# Volume per atom, heat capacity at 300 K, linear thermal expansion coefficient at 300 K and bulk modulus in a set of crystals that contain gallium

This table collects PBEsol results for the volume per atom, heat capacity at 300 K, linear thermal expansion coefficient at 300 K and bulk modulus of 14 crystals that contain gallium. I performed the calculations with VASP 6.6.1.

```
crystal,volume per atom (Å³),isobaric heat capacity at 300 K (J/(K·mol of atoms)),linear thermal expansion at 300 K (×10⁻⁶/K),bulk modulus (GPa)
GaCo (CsCl type),11.4,24.0,11.74,202.2
AlGa3Sb4 (P-43m),28.7,23.6,5.80,52.9
Ga2SbP (P3m1),24.1,23.2,6.28,63.0
Ga2InAs2P (I-4m2),23.5,23.1,5.59,68.2
Li2AlGaTe4 (I-4),29.5,23.1,8.98,29.7
Ga4As3N (P-43m),19.4,22.7,6.46,84.1
GaInP2 (P3m1),22.7,22.4,4.62,73.1
AlGaHgS4 (I-4),22.1,22.2,8.24,41.5
Al2GaAs2P (P3m1),22.0,22.1,4.03,76.0
Y2ScGaN4 (R-3m),12.3,20.6,10.67,187.0
AlGaF6 (R-3),11.3,19.9,20.16,39.4
Al2GaN3 (P-3m1),8.7,17.8,8.11,253.2
GaAlN2 (P3m1),10.9,16.6,3.37,196.1
GaAl3N4 (Pm),10.7,15.9,3.28,199.2
```

I find the highest bulk modulus for Al2GaN3 and the lowest for Li2AlGaTe4, at 253.2 GPa and 29.7 GPa respectively. In general, the bulk modulus is lower where the volume per atom is larger, although the trend is not strict. Compare GaInP2 and AlGaF6. The volume per atom of GaInP2 is larger (22.7 Å³ against 11.3 Å³), but its bulk modulus is higher (73.1 GPa against 39.4 GPa), contrary to the tendency. Averaged over the 5 crystals that contain nitrogen, the bulk modulus is 183.9 GPa. The remaining crystals average 71.8 GPa. For GaCo and AlGaF6, the bulk moduli (202.2 GPa and 39.4 GPa) differ clearly, although the volumes per atom (11.4 Å³ and 11.3 Å³) are nearly the same.